Results for crystals of space group P1 that contain gold: lattice parameter a and lattice parameter b

This page gives calculated lattice parameter a and lattice parameter b for 10 crystals of space group P1 that contain gold. The calculations were done in UPET 0.3.1 at the PET-OMat-S level.

```
crystal,a (Å),b (Å)
Ag2Au3Pt5,5.0153,5.6951
AgAu3Pt,5.0352,5.7889
La2AuPt3Si3Sn,5.9579,5.9562
Al8AgAu4Pt3,6.0543,6.3935
AuPtGe7Sn,6.0870,6.0962
Sc2Nb2AgAu,6.1777,6.5404
La2AuPt3SiSn3,6.1925,6.2380
AuPtGe5Sn3,6.2279,6.2293
Al8Ag3Au4Pt,6.3888,6.6258
AuPtGe2Sn6,6.4475,6.4306
```

On the whole, the lattice parameter b and the lattice parameter a go up together: a larger lattice parameter b tends to come with a larger lattice parameter a. The trend breaks for Al8AgAu4Pt3 and AuPtGe5Sn3. Al8AgAu4Pt3 has a lattice parameter b of 6.3935 Å and AuPtGe5Sn3 one of 6.2293 Å, yet the lattice parameter a is 6.0543 Å for Al8AgAu4Pt3 and 6.2279 Å for AuPtGe5Sn3, so smaller for Al8AgAu4Pt3. Crystals that contain tin (5 of them) have a mean lattice parameter a of 6.1826 Å, compared with 5.7343 Å for the others. The largest lattice parameter a in the table belongs to AuPtGe2Sn6 (6.4475 Å), the smallest lattice parameter a to Ag2Au3Pt5 (5.0153 Å).